The following 9 crystals that contain oxygen are listed with their minimum direct gaps, as calculated with PW91 in the program FLEUR MaX-R8.1. The crystal structures had been relaxed with r2SCAN before these calculations. The mean atomic mass requires no calculation beyond the formula, so it is not a computed result. Calculations of this kind do not show whether all of these crystals can be made, and some of them exist only on paper.

| crystal | structure | mean atomic mass (u) | minimum direct gap (eV) |
|---|---|---|---|
| TiO2 | fluorite | 27 | 1.83 |
| TiGeO4 | P-42_1m | 31 | 1.52 |
| Y3ScO6 | R-3 | 41 | 4.66 |
| ZrO2 | fluorite | 41 | 3.79 |
| ScInO3 | R-3c | 42 | 2.03 |
| NaLaZr2O6 | Fm-3m | 44 | 2.56 |
| NaLaSn2O6 | Fm-3m | 50 | 1.69 |
| BaZrO3 | cubic perovskite | 55 | 3.43 |
| BaHfSO2 | P4/mmm | 76 | 2.44 |

No consistent pattern links the minimum direct gap to the mean atomic mass in these data. The minimum direct gap ranges from 1.52 eV for TiGeO4 to 4.66 eV for Y3ScO6.